## A look at mean nearest-neighbour distance and band gap in crystals of space group R-3m

For 10 crystals of space group R-3m, we calculated the mean nearest-neighbour distance and band gap. The calculations used rev-vdW-DF2 and were carried out in VASP 6.6.1.

```
crystal   mean nearest-neighbour distance (Å)  band gap (eV)
AlSiS                                    2.34            0.9
Ca2N                                     2.42            0.0
HfGeCl6                                  2.49            3.0
Sr2N                                     2.60            0.0
CoI2                                     2.65            0.0
Ba2N                                     2.73            0.0
Bi2Se2S                                  2.89            0.2
In4Se3                                   2.90            0.0
Pb2TeSe                                  3.13            0.5
PbBi2Te4                                 3.15            0.4
```

In this table, the mean nearest-neighbour distance and the band gap show no clear relation.